**Crystals that contain oxygen: band gaps**

Calculated here with TPSS in VASP 6.6.1: band gaps of 19 crystals that contain oxygen, one row per crystal. Relaxation of the structures was done separately, with PBEsol, ahead of these runs. The mean atomic mass is not a calculated result but follows directly from the formula. Calculations of this type leave open whether all these crystals can be made, and a number of them exist only on paper.

| crystal | band gap (eV) | mean atomic mass (u) |
|---|---|---|
| NbVO5 (P2/m) | 1.154 | 32.0 |
| VInO4 (P2/c) | 1.735 | 38.3 |
| BaTiFe2O6 (R3) | 0.903 | 39.3 |
| V3IrO8 (C2/m) | 0.000 | 39.4 |
| NaCu3O2 (R-3m) | 1.327 | 40.9 |
| Sr2ZrTiO6 (I4/m) | 2.818 | 41.0 |
| InGaZnO4 (R3m) | 1.307 | 44.8 |
| SrZrO3 (cubic perovskite) | 3.483 | 45.4 |
| LiTaO3 (Pnma) | 2.759 | 47.2 |
| LuVO4 (I4_1/amd) | 3.024 | 48.3 |
| Zr2HfNbO8 (C222) | 0.000 | 48.5 |
| KLaHfNbO6 (F-43m) | 0.000 | 54.5 |
| WO3 (P4/nmm) | 0.531 | 58.0 |
| LaClO (P4/nmm) | 4.166 | 63.5 |
| Ba2SrHf3O9 (Cmmm) | 3.743 | 69.4 |
| IrWO4 (P2_1/c) | 0.000 | 73.3 |
| TaBiO4 (Pmn2_1) | 2.412 | 75.7 |
| Ba2TaBiO6 (R-3) | 2.559 | 76.1 |
| LaTaPb2O6 (C2/m) | 1.914 | 83.0 |

Knowing the mean atomic mass of a crystal here says little about its band gap. Although LuVO4 and Zr2HfNbO8 hardly differ in mean atomic mass (48.3 u versus 48.5 u), their band gap values, 3.024 eV and 0.000 eV, are clearly different.